### Defect formation energy and maximum shift of a host atom in a set of oxygen interstitials in crystals that contain carbon

Below are defect formation energy and maximum shift of a host atom for 10 oxygen interstitials in crystals that contain carbon. They come from calculations with MACE-MPA-0, carried out in MACE 0.3.16.

| crystal | crystal structure | defect | defect formation energy (eV) | max. shift of a host atom (Å) |
|---|---|---|---|---|
| HfNbC2 | R-3m | O interstitial, cell of 29 atoms | 1.2 | 0.191 |
| GeSiC2 | P6_3mc | O interstitial, cell of 33 atoms | 1.2 | 0.495 |
| HfC | I4/mmm | O interstitial, −0.8% biaxial strain in the (001) plane, cell of 33 atoms | 0.5 | 0.290 |
| HfTaNbC3 | I4mm | O interstitial, cell of 31 atoms | 1.7 | 0.281 |
| SnC | wurtzite | O interstitial, cell of 37 atoms | -0.6 | 0.584 |
| LiBC | P6_3/mmc | O interstitial, cell of 55 atoms | -0.8 | 0.346 |
| Re2C | P6_3/mmc | O interstitial, cell of 25 atoms | 2.5 | 0.183 |
| HfSn3C4 | P-43m | O interstitial, cell of 33 atoms | -2.5 | 0.485 |
| TiTaC2 | R-3m | O interstitial, cell of 29 atoms | 2.1 | 0.195 |
| K2PtC2 | P-3m1 | O interstitial, cell of 31 atoms | -1.3 | 0.523 |

In most pairs of crystals, the one with the larger maximum shift of a host atom has the lower defect formation energy. For the O interstitial in SnC and the O interstitial in HfSn3C4 the order is different: the O interstitial in SnC has the larger maximum shift of a host atom (0.584 Å versus 0.485 Å), while its defect formation energy (-0.6 eV) is higher than that of the O interstitial in HfSn3C4 (-2.5 eV). Of all entries, the O interstitial in SnC shows the largest maximum shift of a host atom (0.584 Å) and the O interstitial in Re2C the smallest (0.183 Å). Here the defects carry no charge, and the energies assume that atoms are exchanged with the pure elements.